The work function and mean nearest-neighbour distance in this table belong to 10 films that contain ruthenium and result from calculations with r2SCAN in the unnamed plane-wave code.

```
crystal        crystal structure                    film  work function (eV)  mean nearest-neighbour distance (Å)
Zr2Nb6Ru(101)                  –  9 Å, Zr at the surface               3.274                                 2.72
PtRu2(010)                  Immm                   5.7 Å               4.893                                 2.62
PtRu3(100)                  Imm2                   6.8 Å               4.847                                 2.57
IrRu2(100)                  Immm                   6.8 Å               4.407                                 2.56
Al2Ru(001)                  Fddd                   8.8 Å               4.528                                 2.56
TiNbCoRu(110)                  –  9 Å, Co at the surface               4.127                                 2.55
NiRu2Si6(100)               Immm                   5.8 Å               4.854                                 2.34
NiRuSi4(101)              P4/mmm                  15.9 Å               5.145                                 2.31
RuB2(100)                   Pmmn                  11.4 Å               5.035                                 1.90
RuO3(11-20)               P6_322                  11.8 Å               6.767                                 1.82
```

- The mean nearest-neighbour distance is largest for Zr2Nb6Ru(101), at 2.72 Å, and smallest for RuO3(11-20), at 1.82 Å.
- You can see a tendency for the mean nearest-neighbour distance to be smaller where the work function is larger.
- PtRu2(010) and TiNbCoRu(110) go against the tendency. The work function of PtRu2(010) is larger (4.893 eV, compared with 4.127 eV), and still its mean nearest-neighbour distance is larger: 2.62 Å compared with 2.55 Å.